# Mean nearest-neighbour distance and density of states near the Fermi level of films with (001) faces

The table below lists the mean nearest-neighbour distance and density of states near the Fermi level of 10 films with (001) faces, all calculated with PBE in GPAW 26.7.0.

| crystal | crystal structure | film | mean nearest-neighbour distance (Å) | DOS within 0.2 eV of the Fermi level (states/eV per atom) |
|---|---|---|---|---|
| In(001) | – | 12 Å, In at the surface | 3.256 | 0.540 |
| W(001) | bcc | 9.6 Å | 2.678 | 0.979 |
| WMo(001) | P2_1/m | 15.6 Å | 2.658 | 0.644 |
| W2MoSi6(001) | – | 10 Å, W at the surface | 2.573 | 0.516 |
| VW2Si6(001) | Fmmm | 13.6 Å | 2.543 | 0.561 |
| Fe(001) | bcc | 5.7 Å | 2.451 | 1.363 |
| S(001) | Cmmm | 10.3 Å | 2.348 | 0.516 |
| HfTa2C3(001) | – | 10 Å, Ta at the surface | 2.216 | 0.361 |
| HfTaC2(001) | – | 9 Å, Ta at the surface | 2.191 | 0.188 |
| TaV2B3(001) | – | 9 Å, Ta at the surface | 2.006 | 0.375 |

Fe(001) gave the highest density of states near the Fermi level of all the crystals listed (1.363 states/eV per atom), and HfTaC2(001) gave the lowest density of states near the Fermi level (0.188 states/eV per atom). On the whole, the density of states near the Fermi level was higher where the mean nearest-neighbour distance was larger, although the tendency was not strict. Comparing In(001) with Fe(001) went against the tendency: the mean nearest-neighbour distance of In(001) was larger (3.256 Å against 2.451 Å), yet its density of states near the Fermi level was lower (0.540 states/eV per atom against 1.363 states/eV per atom). A mean density of states near the Fermi level of 0.308 states/eV per atom was found for the 3 crystals that contain tantalum, and one of 0.731 states/eV per atom for all others.